Comparing crystals of three elements by maximum atomic spin moment, density and mean nearest-neighbour distance

Here we collect 15 crystals of three elements and their maximum atomic spin moment, density and mean nearest-neighbour distance. Every value was calculated with PBE, using VASP.

| crystal | max. spin moment of an atom (μB) | density (g/cm³) | mean nearest-neighbour distance (Å) |
|---|---|---|---|
| Mg7MnAs4 (P-42m) | 3.379 | 3.13 | 2.65 |
| MgMnSe2 (Cm) | 4.347 | 3.74 | 2.56 |
| VSiC2 (Pm) | 0.577 | 3.85 | 1.91 |
| MgV2O4 (Imma) | 2.024 | 4.20 | 1.94 |
| CaMnO2 (C2/m) | 4.419 | 4.23 | 2.29 |
| Mn2ZnS4 (spinel) | 2.039 | 4.29 | 2.33 |
| EuAl3Ga (I4mm) | 6.546 | 4.87 | 2.71 |
| ZnCr2O4 (I4_1/amd) | 2.743 | 5.24 | 1.99 |
| Mn3BiO8 (R-3m) | 2.653 | 5.31 | 1.95 |
| Ba3Ti3O8 (C2/m) | 0.486 | 5.64 | 2.15 |
| Ni2CuO4 (spinel) | 0.411 | 5.89 | 1.95 |
| CoSnO3 (R3c) | 2.586 | 6.45 | 2.04 |
| Fe6AsP2 (P-6) | 2.202 | 7.52 | 2.30 |
| GdFe2Sb2 (I4/mmm) | 6.848 | 8.05 | 2.75 |
| Mn3Zn2Tl (P4/mmm) | 3.503 | 8.73 | 2.69 |

There is a rough trend that the maximum atomic spin moment is larger where the mean nearest-neighbour distance is larger. Mn2ZnS4 and ZnCr2O4 go the other way. Although the mean nearest-neighbour distance of Mn2ZnS4 (2.33 Å) is larger than that of ZnCr2O4 (1.99 Å), the maximum atomic spin moment of Mn2ZnS4 (2.039 μB) is smaller than that of ZnCr2O4 (2.743 μB).